A table of formation energy and minimum direct gap for crystals of space group Cmc2_1

Here we look at 6 crystals of space group Cmc2_1. For each one, PBE calculations in SIESTA 5.4.2 gave the formation energy and minimum direct gap shown in the table.

| crystal | formation energy (eV/atom) | minimum direct gap (eV) |
|---|---|---|
| Sc2HfO5 | −3.617 | 4.6 |
| Sc2ZrO5 | −3.588 | 4.4 |
| Sc2TiO5 | −3.472 | 3.3 |
| Sc2ZrGeO7 | −2.816 | 1.8 |
| TaBiO4 | −2.328 | 3.2 |
| MgSn2O3 | −1.647 | 1.8 |

A series in which one element moves down its group shows the minimum direct gap increasing at every step: Sc2TiO5 3.3 eV, Sc2ZrO5 4.4 eV, Sc2HfO5 4.6 eV. Compare the formation energy and minimum direct gap columns: a higher formation energy tends to go with a smaller minimum direct gap. Not every pair follows this. For TaBiO4 and Sc2ZrGeO7 the formation energy is −2.328 eV/atom and −2.816 eV/atom, and the minimum direct gap is 3.2 eV and 1.8 eV, so TaBiO4 has the higher formation energy but the larger minimum direct gap.